### Ionisation energy, band gap and electron affinity across a set of sheets that contain tellurium

The table summarizes HSEsol results from VASP for the ionisation energy, band gap and electron affinity of 11 sheets that contain tellurium. Before these calculations, all structures were relaxed with PBE+D3(BJ).

```
crystal                        form  ionisation energy (eV)  band gap (eV)  electron affinity (eV)
Ga4TeSe3                   2 layers                     5.9            1.9                     4.0
Bi3SbTe6               single layer                     5.7            1.3                     4.4
BiSbTeSe2                  2 layers                     5.7            0.8                     4.8
Sb2TeSe2                   3 layers                     5.3            0.6                     4.8
Bi2Te3                     2 layers                     5.3            0.8                     4.5
GaTe        turned 180°, Te over Ga                     5.3            1.4                     3.9
CrGeTe3                    2 layers                     5.3            0.9                     4.4
Cr2SiGeTe6             single layer                     5.3            1.1                     4.2
Sb2Te3                 single layer                     5.2            1.2                     4.0
BiSb3Te6                   2 layers                     5.0            0.6                     4.4
Sb2Te2O                    2 layers                     4.9            0.8                     4.1
```

Looking down the table, the crystals with a larger band gap mostly show a smaller electron affinity. Bi3SbTe6 does not fit this tendency: its band gap is larger than that of Sb2Te2O (1.3 eV against 0.8 eV), yet its electron affinity is larger (4.4 eV against 4.1 eV).